### On the maximum shift of a host atom, outward shift of the neighbours and defect formation energy of point defects in crystals that contain tellurium

The following table gathers calculated maximum shift of a host atom, outward shift of the neighbours and defect formation energy for 8 point defects in crystals that contain tellurium. The calculations were performed in UPET 0.3.1 at the PET-OMAD-S level.

```
crystal      crystal structure                                             defect  max. shift of a host atom (Å)  mean outward shift of neighbours (Å)  defect formation energy (eV)
CdHg3Te4                  Pmm2  Cd-on-Hg antisite (site 1 of 4), cell of 32 atoms                          0.015                                   0.0                          −0.5
Pb4Te2SeS                 C2/m                 S-on-Se antisite, cell of 32 atoms                          0.070                                  −0.1                           0.0
Cd3Te2Se                    Pm  Te-on-Se antisite (site 2 of 2), cell of 24 atoms                          0.135                                   0.1                           0.4
Zn4Cd4Te7S                  Cm         Zn vacancy (site 2 of 4), cell of 31 atoms                          0.256                                   0.0                           1.9
CdHg5Te6                  P31m  Cd-on-Te antisite (site 2 of 3), cell of 36 atoms                          0.263                                   0.2                           1.5
Zn5Cd5Te8S2                 Cm         Cd vacancy (site 4 of 5), cell of 39 atoms                          0.318                                  −0.3                           1.9
SnPbTeS                    R3m                       Te vacancy, cell of 27 atoms                          0.398                                  −0.1                           1.7
Zn6Te5Se                  P31m         Te vacancy (site 1 of 2), cell of 35 atoms                          0.792                                  −0.4                           3.1
```

The defect formation energy is highest for the Te vacancy in Zn6Te5Se, with 3.1 eV, and lowest for the Cd-on-Hg antisite in CdHg3Te4, with −0.5 eV. On the whole, crystals with a higher defect formation energy also have a larger maximum shift of a host atom, though the tendency is not without exceptions. Compare the Zn vacancy in Zn4Cd4Te7S with the Te vacancy in SnPbTeS: the defect formation energy is higher for the Zn vacancy in Zn4Cd4Te7S (1.9 eV, against 1.7 eV), whereas the maximum shift of a host atom is smaller (0.256 Å, against 0.398 Å). Those crystals that contain zinc, 3 in number, average 2.3 eV in defect formation energy, whereas the rest average 0.6 eV. The defect energies apply to neutral defects, atoms being exchanged with the pure elements.